Computed extinction coefficient at 589 nm and median optical transition energy of crystals that contain indium

For 11 crystals that contain indium, we calculated extinction coefficient at 589 nm and median optical transition energy with r2SCAN (shifted to the HSE06 gap) as implemented in VASP, and the results are collected below. Whether all of these crystals can be made is not something these calculations show. A few of them exist only on paper.

| crystal | structure | extinction coefficient at 589 nm | median optical transition energy (eV) |
|---|---|---|---|
| Ba3In2O6 | I4/mmm | 0.000 | 9.22 |
| AlGa4In3N8 | Pm | 0.054 | 8.01 |
| In3Os | P4_2/mnm | 1.006 | 3.60 |
| AlGa4In3P8 | Pm | 0.040 | 5.17 |
| Sc2In2P3F3 | C2 | 0.327 | 4.26 |
| MgZnGa2In2O8 | Pm | 0.000 | 10.95 |
| In4Cu4SeS7 | Imm2 | 0.299 | 5.80 |
| Al7InN8 | P-3m1 | 0.000 | 10.27 |
| ScInC3N6 | Cm | 0.000 | 7.50 |
| InGaZnO4 | R3m | 0.000 | 10.91 |
| GaInCu2S4 | I-42m | 0.243 | 6.35 |

For most of these crystals, a higher median optical transition energy goes along with a lower extinction coefficient at 589 nm. The tendency does not hold for GaInCu2S4 and AlGa4In3P8. The median optical transition energy is 6.35 eV for GaInCu2S4 and 5.17 eV for AlGa4In3P8, while the extinction coefficient at 589 nm is 0.243 and 0.040 respectively, so the extinction coefficient at 589 nm of GaInCu2S4 is higher.